### Calculated elastic constant C11 and elastic constant C13 of crystals that contain titanium

We calculate the elastic constant C11 and elastic constant C13 of 13 crystals that contain titanium. We use PBEsol and run the calculations in the unnamed code. The table below shows the results.

| crystal | structure | C11 (GPa) | C13 (GPa) |
|---|---|---|---|
| TiNbPC | P4/mmm | 396.92 | 70.35 |
| TiTaAg2 | P-6m2 | 220.85 | 75.71 |
| TiAl | NiAs type | 138.97 | 76.13 |
| Ba2ZrTiO6 | P4/mmm | 319.41 | 93.12 |
| ZrTiGe | P-62m | 254.85 | 104.34 |
| TiAlAg2 | P4mm | 186.75 | 105.84 |
| Ti2WSi2 | P4/mbm | 387.34 | 117.92 |
| TiNbSi | P-62m | 303.24 | 131.43 |
| Ti3TaCu2 | P4/mmm | 184.38 | 139.88 |
| TiAl2Ru3 | P-3m1 | 379.85 | 145.85 |
| TiRuMo2N4 | P3m1 | 542.88 | 183.86 |
| TiNbRu2 | P4/mmm | 383.90 | 194.79 |
| TiMoN2 | R3m | 212.90 | 250.52 |

We find no clear link between the elastic constant C13 and the elastic constant C11 in these crystals. TiRuMo2N4 has the highest elastic constant C11 in the table, at 542.88 GPa. TiAl has the lowest, at 138.97 GPa.